### Calculated maximum lasting d-shell moment and maximum instantaneous d-shell moment for crystals of the CsCl type

For 15 crystals of the CsCl type I calculated the maximum lasting d-shell moment and maximum instantaneous d-shell moment with PBEsol+DMFT, using w2dynamics 1.1.5 on the bands of Quantum ESPRESSO 7.5, and collected the results in the table below. Before these calculations, the structures had been relaxed with a different method, r2SCAN. DMFT describes the paramagnet at 600 K. The mean atomic mass isn't a calculated result. It follows directly from the chemical formula.

| crystal | mean atomic mass (u) | max. lasting moment of a d shell (μB) | max. instantaneous moment of a d shell (μB) |
|---|---|---|---|
| FeCo | 57 | 2.42 | 2.68 |
| VPt | 123 | 1.70 | 2.43 |
| CoMo | 77 | 1.02 | 1.83 |
| TiAu | 122 | 0.62 | 1.75 |
| PtRu | 148 | 0.40 | 1.67 |
| NiPt | 127 | 0.33 | 1.07 |
| TiPt | 121 | 0.27 | 1.61 |
| TiZn | 57 | 0.20 | 1.74 |
| TiIr | 120 | 0.18 | 1.58 |
| FeSi | 42 | 0.12 | 1.55 |
| VRe | 119 | 0.07 | 1.76 |
| GaRh | 86 | 0.05 | 1.17 |
| NiGe | 66 | 0.04 | 0.96 |
| WMo | 140 | 0.04 | 1.71 |
| RuGe | 87 | 0.00 | 1.44 |

In this set, FeCo has the largest maximum instantaneous d-shell moment, 2.68 μB, and NiGe the smallest, 0.96 μB. Looking down the columns, crystals with a larger maximum lasting d-shell moment usually also show a larger maximum instantaneous d-shell moment. For NiPt and WMo, the maximum lasting d-shell moment is 0.33 μB and 0.04 μB, and the maximum instantaneous d-shell moment is 1.07 μB and 1.71 μB. Here the crystal with the larger maximum lasting d-shell moment has the smaller maximum instantaneous d-shell moment, against the tendency.